# Calculated shear modulus and elastic constant C11 of crystals that contain tellurium

For 10 crystals that contain tellurium we calculated the shear modulus and elastic constant C11 with SevenNet-0, using SevenNet. The results are collected in the table below.

```json
[
  {"crystal": "Lu3Sc5Te", "structure": "P-62m", "shear modulus (GPa)": 13.24, "C11 (GPa)": 83},
  {"crystal": "Sn2PbTe2Se", "structure": "P3m1", "shear modulus (GPa)": 12.54, "C11 (GPa)": 57},
  {"crystal": "Ca2WTeO8", "structure": "I-4", "shear modulus (GPa)": 20.67, "C11 (GPa)": 123},
  {"crystal": "Sr2CuTeO6", "structure": "I4/m", "shear modulus (GPa)": 28.18, "C11 (GPa)": 192},
  {"crystal": "Nb4BTe2C", "structure": "P-3m1", "shear modulus (GPa)": 52.03, "C11 (GPa)": 214},
  {"crystal": "SnPb3Te3Se", "structure": "P4/mmm", "shear modulus (GPa)": 20.93, "C11 (GPa)": 66},
  {"crystal": "CuBiTe2", "structure": "R-3m", "shear modulus (GPa)": 13.07, "C11 (GPa)": 65},
  {"crystal": "Al2Pt8Te", "structure": "P4/mmm", "shear modulus (GPa)": 22.59, "C11 (GPa)": 208},
  {"crystal": "LiScTe2", "structure": "R3m", "shear modulus (GPa)": 6.27, "C11 (GPa)": 28},
  {"crystal": "ZnSn3Te4", "structure": "Pm-3m", "shear modulus (GPa)": 16.08, "C11 (GPa)": 91}
]
```

Of the crystals considered, Nb4BTe2C has the highest elastic constant C11, at 214 GPa, whereas LiScTe2, at 28 GPa, has the lowest. The shear modulus and the elastic constant C11 broadly increase together across the table. This tendency is not without exceptions. SnPb3Te3Se has a higher shear modulus than ZnSn3Te4 (20.93 GPa against 16.08 GPa), yet its elastic constant C11 is lower (66 GPa against 91 GPa). The 3 crystals that contain tin have a mean elastic constant C11 of 71 GPa, compared with 130 GPa for the remainder.